Computed minimum direct gap and mean nearest-neighbour distance of crystals of two elements

The minimum direct gap and mean nearest-neighbour distance given here for 12 crystals of two elements came from LDA calculations run in VASP 6.6.1.

```
crystal	minimum direct gap (eV)	mean nearest-neighbour distance (Å)
Al4Ge (R-3m)	0.6	2.469
GeSe2 (P3_221)	1.0	2.378
Ga2Te3 (Cc)	0.5	2.582
Si3Ge (C2/m)	0.8	2.351
GeO2 (C2)	3.6	1.760
BP (R-3m)	2.4	1.850
SiGe (Pmna)	0.4	2.370
MgO (Pm-3n)	2.9	1.955
Si5Ge (Imm2)	0.9	2.348
FeSe2 (Pnnm)	0.9	2.313
GaSe (P6_3/mmc)	0.8	2.423
CuH (wurtzite)	1.4	1.693
```

The minimum direct gap ranged from 0.4 eV for SiGe to 3.6 eV for GeO2. A larger minimum direct gap tended to go with a smaller mean nearest-neighbour distance in this table. Not every pair followed it. Al4Ge had a larger minimum direct gap than SiGe (0.6 eV against 0.4 eV), but a mean nearest-neighbour distance of 2.469 Å, which was larger than the 2.370 Å of SiGe. Likewise, GeSe2 had a larger minimum direct gap than Si3Ge, 1.0 eV compared with 0.8 eV. Its mean nearest-neighbour distance, at 2.378 Å, was nevertheless larger than the 2.351 Å recorded for Si3Ge.